### Crystals of space group R3m that contain iodine: mean nearest-neighbour distance and band gap

Below are mean nearest-neighbour distance and band gap for 9 crystals of space group R3m that contain iodine. They come from calculations with PBE, carried out in GPAW 26.7.0.

| crystal | mean nearest-neighbour distance (Å) | band gap (eV) |
|---|---|---|
| NaAgIBr | 2.972 | 1.9 |
| Mg2AsI | 2.631 | 0.7 |
| RbAgIBr | 3.143 | 2.1 |
| Tl2GeI3Cl3 | 2.712 | 0.2 |
| KAgIBr | 3.099 | 2.1 |
| MgZnIN | 2.410 | 0.0 |
| CaNiPI | 2.652 | 0.0 |
| BaSrIN | 2.929 | 1.6 |
| LiAgIBr | 2.855 | 2.0 |

Crystals with a larger band gap tend to have a larger mean nearest-neighbour distance as well, though not in every case. The tendency does not hold for Mg2AsI and Tl2GeI3Cl3. Although Mg2AsI has the larger band gap, 0.7 eV compared with 0.2 eV, its mean nearest-neighbour distance of 2.631 Å is smaller than the 2.712 Å of Tl2GeI3Cl3. Taking the 4 crystals that contain silver separately, their mean band gap comes to 2.0 eV, while the others average 0.5 eV.

Measured band gaps are usually larger than those calculated with PBE.